Band gap and formation energy of crystals of space group P3m1 that contain sulfur

The table covers 18 crystals of space group P3m1 that contain sulfur. Its columns give the band gap and formation energy, as calculated with r2SCAN in GPAW 26.7.0. The mean atomic mass is not a calculated result. It follows from the chemical formula.

| crystal | band gap (eV) | mean atomic mass (u) | formation energy (eV/atom) |
|---|---|---|---|
| LiScS2 | 2.3 | 29.0 | −2.022 |
| Zn5Hg3SeS7 | 0.7 | 77.0 | −0.676 |
| Zn4Se3S | 2.0 | 66.3 | −0.879 |
| Zn2BeS3 | 3.4 | 39.3 | −1.045 |
| ZrHfSnS6 | 0.0 | 64.5 | −1.029 |
| Cu2TeS | 0.0 | 71.7 | −0.151 |
| MgBeHgS3 | 1.7 | 55.0 | −0.926 |
| Cd4Hg2Se3S3 | 0.4 | 98.7 | −0.605 |
| NaCu4Se2S2 | 0.0 | 55.5 | −0.429 |
| Mg2SeS | 3.5 | 39.9 | −1.567 |
| Mg3Se2S | 3.4 | 43.8 | −1.527 |
| MgCd7Se2S6 | 1.3 | 72.6 | −0.902 |
| Cd2HgS3 | 0.8 | 86.9 | −0.630 |
| ZnCd2SeS2 | 1.1 | 72.2 | −0.799 |
| Zn5Cd3S8 | 1.7 | 57.5 | −0.905 |
| Zn2HgS3 | 0.8 | 71.3 | −0.719 |
| CuInS2 | 0.0 | 60.6 | −0.577 |
| ZrHfTiS6 | 0.0 | 56.7 | −1.363 |

The mean band gap is 0.0 eV for the 3 crystals that contain copper. It is 1.5 eV for the rest. The table shows a tendency. The larger the band gap, the lower the formation energy, in most cases. The tendency does not hold for ZnCd2SeS2 and ZrHfTiS6. The band gap of ZnCd2SeS2 is larger: 1.1 eV against 0.0 eV. But its formation energy is higher: −0.799 eV/atom against −1.363 eV/atom. Calculations of this kind do not show whether all of these crystals can be made. Some of them exist only on paper.